# Computed band gaps of selected crystals of space group Cm that contain silicon

The table below lists the band gaps of 14 crystals of space group Cm that contain silicon, calculated with rSCAN in VASP 6.6.1. Structural relaxation had been done earlier, with r2SCAN. The mean atomic mass is not a result of the calculations but follows directly from the formula.

| crystal | band gap (eV) | mean atomic mass (u) |
|---|---|---|
| HfAl4Si2GeO14 | 4.636 | 29 |
| Si5PbC6 | 1.210 | 35 |
| HfGa4Si2GeO14 | 3.567 | 37 |
| Si5GePbC5 | 0.000 | 40 |
| HfIn4Si2GeO14 | 3.083 | 45 |
| Ni7PdSi8 | 0.000 | 46 |
| Si5GeSn2C2 | 0.452 | 47 |
| Si5Ge3PbC3 | 0.000 | 50 |
| SiGe | 0.683 | 50 |
| Si5Ge3Sn2 | 0.286 | 60 |
| Si5Ge6Pb | 0.181 | 65 |
| VMoSiGe3 | 0.000 | 65 |
| Hf2CoNi3Si4 | 0.000 | 70 |
| ZrHf3Si8 | 0.000 | 71 |

For HfAl4Si2GeO14 4.636 eV, HfGa4Si2GeO14 3.567 eV, HfIn4Si2GeO14 3.083 eV, where a single element moves down its group, the band gap falls from each crystal to the next. Crystals with a larger band gap mostly have a lower mean atomic mass. Not every pair follows the pattern. For SiGe and Si5GePbC5, the band gaps are 0.683 eV and 0.000 eV, so SiGe has the larger band gap, yet the mean atomic masses are 50 u and 40 u, and the mean atomic mass of SiGe is the higher one. A further case of this kind is Si5Ge3Sn2 compared with Ni7PdSi8. Although Si5Ge3Sn2 has the larger band gap of the two, at 0.286 eV against 0.000 eV, its mean atomic mass is higher, at 60 u against 46 u. For the 3 crystals in the table that contain oxygen, the mean band gap comes to 3.762 eV. The remaining crystals have a mean of 0.256 eV.

Some of the crystals here exist only on paper, and calculations of this kind cannot show whether all of them can be made.